Data set on crystals of space group I4/mmm: density of states near the Fermi level and minimum optical phonon frequency

This section reports the density of states near the Fermi level and minimum optical phonon frequency of 9 crystals of space group I4/mmm. The values were calculated with CP2K, using PBE.

| crystal | DOS within 0.2 eV of the Fermi level (states/eV per atom) | min. optical phonon at Γ (cm⁻¹) |
|---|---|---|
| TaGa3 | 0.23 | 99 |
| TaAl3 | 0.17 | 155 |
| NbGe2 | 0.32 | 150 |
| CoNi2Ge6 | 0.42 | 80 |
| WSi2 | 0.09 | 255 |
| AlRe2 | 0.46 | 203 |
| TiMo2 | 0.80 | 215 |
| YC2 | 0.26 | 320 |
| TaPd3 | 0.37 | 119 |

Of the crystals listed, TiMo2 has the highest density of states near the Fermi level, 0.80 states/eV per atom, and WSi2 has the lowest density of states near the Fermi level, 0.09 states/eV per atom. No tendency linking the density of states near the Fermi level to the minimum optical phonon frequency could be identified from these data.